## Crystals that contain niobium and their formation energies

The formation energies shown here for 15 crystals that contain niobium were obtained by calculation, with r2SCAN as the method and VASP 6.6.1 as the program. The mean atomic mass is not a calculated result. It follows directly from the formula.

```
crystal           formation energy (eV/atom)  mean atomic mass (u)
Nb3Au4 (I4/mmm)                      -0.1195                   152
Ta2NbAl2W3 (C2)                      -0.1416                   133
YNb (WC type)                         0.5029                    91
Ta2NbN3 (P-6m2)                      -1.3627                    83
TaNb4P5 (C2/m)                       -0.6747                    71
TaNbMo4P6 (Cm)                       -0.7988                    70
Ta3Nb5N8 (P3m1)                      -1.3714                    70
TaNb2N3 (I4/mmm)                     -1.1115                    68
TaNb3N4 (Pmm2)                       -1.3759                    64
ZrNb7N8 (Cmmm)                       -1.2616                    53
HfTi2NbO8 (Cmmm)                     -3.3418                    41
NbNO (C2/m)                          -1.9941                    41
CaNbVO6 (Cm)                         -2.9900                    31
LiNbO3 (Amm2)                        -2.7492                    30
MgNbAl2O6 (R32)                      -2.9095                    27
```

On the whole, crystals with a higher formation energy also have a higher mean atomic mass, though the pattern is not without exceptions. One exception is TaNbMo4P6 compared with Ta2NbN3. Although the formation energy of TaNbMo4P6 is higher, at -0.7988 eV/atom against -1.3627 eV/atom, its mean atomic mass of 70 u is lower than the 83 u of Ta2NbN3. Grouping by whether they contain oxygen, we find a mean formation energy of -2.7969 eV/atom for the 5 that do and -0.7715 eV/atom for those that do not. No crystal in the table exceeds YNb in formation energy, which reaches 0.5029 eV/atom there, and none falls below HfTi2NbO8, at -3.3418 eV/atom.